Density, shear modulus and Debye temperature were calculated for 9 crystals that contain arsenic with PBE+D3(BJ) in CP2K 2026.2 and are collected below.

```
crystal   structure  density (g/cm³)  shear modulus (GPa)  elastic Debye temperature (K)
Al4As3P       P-4m2             3.41                   43                            420
Sn4AsP3       Pm-3m             6.04                   43                            314
Sn2AsP       P4/mmm             6.28                   41                            300
AlAs      NiAs type             4.72                   40                            371
SnAs      rock salt             6.74                   39                            277
AlGaSbAs         Pm             4.69                   35                            306
Al4Sb3As      P-43m             4.13                   32                            307
AlIn2As3      I-4m2             4.99                   30                            271
AlInSbAs       Pmm2             4.88                   28                            259
```

Crystals with a higher Debye temperature mostly have a higher shear modulus as well. Al4Sb3As vs Sn2AsP: the Debye temperature of Al4Sb3As is higher (307 K vs 300 K), its shear modulus lower (32 GPa vs 41 GPa). Contrary to the trend. Mean Debye temperature: 345 K for the 3 crystals that contain phosphorus, 298 K for the others.